**Young's modulus and elastic constant C12 of crystals of space group P-6m2**

The table lists Young's modulus and elastic constant C12 for 13 crystals of space group P-6m2, calculated with PET-OMat-S in UPET.

| crystal | Young's modulus (GPa) | C12 (GPa) |
|---|---|---|
| NiIr11 | 321.7 | 214 |
| MgTiHg6 | 37.6 | 44 |
| VMoN2 | 493.7 | 194 |
| ZrHfFe4 | 153.8 | 57 |
| CdNi4Ge | 73.1 | 181 |
| Fe5Ni | 269.6 | 53 |
| Ti6CrSiC4 | 273.7 | 118 |
| In3Ni6CuAg2 | 96.0 | 82 |
| NbMnFe4 | 156.1 | 56 |
| Ta3WN4 | 509.4 | 192 |
| Ni7Si4 | 161.4 | 194 |
| Na2LiCuTe2 | 39.8 | 28 |
| Mn2PI | 35.0 | 4 |

The table shows a tendency for elastic constant C12 to follow Young's modulus. Crystals with a higher Young's modulus mostly have a higher elastic constant C12. Fe5Ni and CdNi4Ge break the pattern. Young's modulus: 269.6 GPa for Fe5Ni, 73.1 GPa for CdNi4Ge. Elastic constant C12: 53 GPa for Fe5Ni, 181 GPa for CdNi4Ge, so the elastic constant C12 of Fe5Ni is lower.